What follows is a table of 8 crystals that contain selenium together with their volume per atom, maximum zone-centre phonon frequency without LO shift, bulk modulus and shear modulus. The values are not measured but calculated, using Stillinger-Weber as implemented in LAMMPS 22 Jul 2025. Calculations of this kind do not show whether all of these crystals can actually be made, and some of them exist only on paper.

```
crystal,structure,volume per atom (Å³),"max. phonon at Γ, no LO shift (cm⁻¹)",bulk modulus (GPa),shear modulus (GPa)
ZnHg6Te6Se,R3m,31.90,276.92,46.2,16
Zn3Cd3SeS5,Cm,22.77,438.40,70.2,37
Cd6TeSe4S,P3m1,28.15,352.66,51.8,29
Hg5Se2S3,I-4m2,26.29,344.37,61.0,22
ZnCd3Se4,P2_1,26.38,310.06,57.1,31
Zn4Hg4SeS7,P3m1,22.78,448.42,80.7,29
Cd3Hg3Se2S4,Cm,25.92,363.44,60.4,29
Cd4Se3S,P-43m,26.95,344.41,55.3,33
```

The largest volume per atom in the table belongs to ZnHg6Te6Se and the smallest to Zn3Cd3SeS5, the two values being 31.90 Å³ and 22.77 Å³. The bulk modulus broadly moves against the volume per atom, so that crystals whose volume per atom is larger tend to have a bulk modulus that is lower. The tendency does not hold everywhere. Compared with Cd3Hg3Se2S4, Hg5Se2S3 has the larger volume per atom (26.29 Å³ against 25.92 Å³) but a bulk modulus that is higher, 61.0 GPa against 60.4 GPa.